Calculated band gap and maximum atomic spin moment: crystals of three elements

The table below collects the band gap and maximum atomic spin moment for 10 crystals of three elements, computed with PBE+U in VASP 6.6.1. These calculations start from structures relaxed earlier with another method, namely PBE. Mean atomic mass is different: there is no calculation behind it, just the chemical formula.

| crystal | band gap (eV) | mean atomic mass (u) | max. spin moment of an atom (μB) |
|---|---|---|---|
| GdPd2P2 (I4/mmm) | 0.000 | 86.4 | 6.9 |
| Mn3Fe2O5 (R-3m) | 0.000 | 35.6 | 4.6 |
| ScMnO3 (R-3c) | 0.000 | 29.6 | 4.0 |
| PrPd2Sb2 (I4/mmm) | 0.000 | 119.5 | 2.2 |
| MgCuO2 (Pmn2_1) | 1.298 | 30.0 | 0.8 |
| BaFe2S4 (I4/m) | 1.390 | 53.9 | 3.7 |
| MgCoO2 (Pmn2_1) | 1.595 | 28.8 | 2.7 |
| VP2O7 (P2_1) | 1.650 | 22.5 | 1.0 |
| MgMnSe2 (P-4m2) | 2.502 | 59.3 | 4.5 |
| K6MnCl8 (Fm-3m) | 4.180 | 38.2 | 4.7 |

Knowing the band gap of one of these crystals wouldn't let us guess its mean atomic mass with any confidence.